Exercise: work function and surface energy for a set of films with (10-10) faces

For this exercise, the work function and surface energy of 9 films with (10-10) faces were calculated with PBE, using VASP, and collected in the table below.

```
crystal	crystal structure	film	work function (eV)	surface energy (J/m²)
Re2N(10-10)	P6_3/mmc	9.9 Å	5.24	2.7
HfSiC2(10-10)	P6_3mc	14.6 Å	4.29	1.4
HfOs2(10-10)	P6_3/mmc	4.5 Å	4.05	2.7
GePb2C(10-10)	P6_3mc	10.7 Å	4.29	0.3
Sc2VN3(10-10)	P-3m1	8.0 Å	2.96	2.3
Ti4Al2CN(10-10)	P-3m1	13.1 Å	3.77	2.5
PdTe2(10-10)	CdI2 type	14.1 Å	4.77	0.4
TaNb2N3(10-10)	R32	4.4 Å	3.93	3.0
TiTa2C3(10-10)	P-3m1	10.9 Å	4.32	3.7
```

At one end of the range stood TiTa2C3(10-10), with a surface energy of 3.7 J/m², the highest surface energy in the table. At the other end stood GePb2C(10-10), with 0.3 J/m². Sorting the crystals by surface energy left their work function values in no recognisable order.